**Ionisation energy, band gap and electron affinity for films with (010) faces that contain phosphorus**

Each row is one of 8 films with (010) faces that contain phosphorus. The columns hold ionisation energy, band gap and electron affinity. The values come from r2SCAN calculations run in GPAW 26.7.0. Geometries were taken from a PBE relaxation done beforehand.

| crystal | crystal structure | film | ionisation energy (eV) | band gap (eV) | electron affinity (eV) |
|---|---|---|---|---|---|
| Ga4SbAs2P(010) | Cm | 4.1 Å | 5.5 | 1.740 | 3.7 |
| GaAlP2(010) | Pmc2_1 | 20.2 Å | 5.7 | 1.679 | 4.1 |
| Al3GaAs3P(010) | Cm | 8.0 Å | 5.7 | 1.504 | 4.1 |
| Al2GaAsP2(010) | Imm2 | 17.8 Å | 5.6 | 1.319 | 4.2 |
| In4SbAsP2(010) | Cm | 8.7 Å | 5.2 | 1.232 | 4.0 |
| Al5Ga5In5As9P6(010) | – | 10 Å, P at the surface | 5.4 | 1.108 | 4.2 |
| Ga3As2P(010) | Imm2 | 6.0 Å | 5.5 | 0.710 | 4.8 |
| B5P3N2(010) | Imm2 | 14.8 Å | 5.4 | 0.186 | 5.2 |

The band gap ranges from 0.186 eV for B5P3N2(010) to 1.740 eV for Ga4SbAs2P(010). The electron affinities mostly run against the band gaps. A crystal with a larger band gap usually has a smaller electron affinity. GaAlP2(010) and In4SbAsP2(010) are one exception to this. The band gap of GaAlP2(010) is larger (1.679 eV against 1.232 eV). Its electron affinity is larger (4.1 eV against 4.0 eV).